# Calculated volume per atom, elastic constant C11, Young's modulus and elastic constant C12 of crystals of space group Im-3m

The volume per atom, elastic constant C11, Young's modulus and elastic constant C12 of 8 crystals of space group Im-3m were calculated with PET-OMat-S in UPET and are tabulated below.

| crystal | volume per atom (Å³) | C11 (GPa) | Young's modulus (GPa) | C12 (GPa) |
|---|---|---|---|---|
| Ta3Mo5 | 16.6 | 372 | 208.14 | 159 |
| TiAl3Co4 | 12.0 | 217 | 185.06 | 149 |
| Al4Co3Rh | 12.2 | 250 | 234.62 | 140 |
| MnNi4Ge3 | 12.5 | 160 | 88.78 | 132 |
| Hf4Ni7Ge6 | 14.5 | 230 | 146.75 | 125 |
| Y3ScAu4 | 22.5 | 110 | 70.71 | 73 |
| Ga4Fe | 17.3 | 142 | 115.40 | 60 |
| Li4Pt | 19.6 | 55 | 38.27 | 22 |

Y3ScAu4 has the largest volume per atom in the table, at 22.5 Å³, and TiAl3Co4 the smallest, at 12.0 Å³. In most cases the elastic constant C12 is lower where the volume per atom is larger. The tendency does not hold for Ta3Mo5 and Al4Co3Rh: the volume per atom of Ta3Mo5 is larger (16.6 Å³ against 12.2 Å³), while its elastic constant C12 is higher (159 GPa against 140 GPa).